### Calculated volume per atom, minimum direct gap and effective hole mass for a set of crystals of space group Cm that contain bromine

Tabulated are calculated volume per atom, minimum direct gap and effective hole mass (PBEsol, GPAW) for 9 crystals of space group Cm that contain bromine. Mean atomic masses derive from the chemical formulas, not from the calculations.

```
crystal        volume per atom (Å³)  mean atomic mass (u)  minimum direct gap (eV)  hole mass (mₑ)
Pb4IBr7                      36.816                   126                    2.465             1.0
Tl2Ge2I3Br3                  37.255                   117                    0.545             0.1
CsAuBr2Cl                    31.843                   105                    0.334             0.1
Cs2Ge2I3Br3                  37.509                   103                    0.457             0.1
Rb3Ge3I6Br2Cl                36.825                    95                    0.510             0.1
Rb2Ge2I3Br3                  36.989                    94                    0.437             0.1
K2Ge2I3Br3                   37.492                    84                    0.582             0.1
Ca4IBr7                      32.960                    71                    3.905             1.5
Mg4IBr7                      26.804                    65                    2.882             1.0
```

Where the effective hole mass is larger, the minimum direct gap is usually larger too. Among these crystals, Ca4IBr7 shows the largest minimum direct gap and CsAuBr2Cl the smallest, with 3.905 eV and 0.334 eV.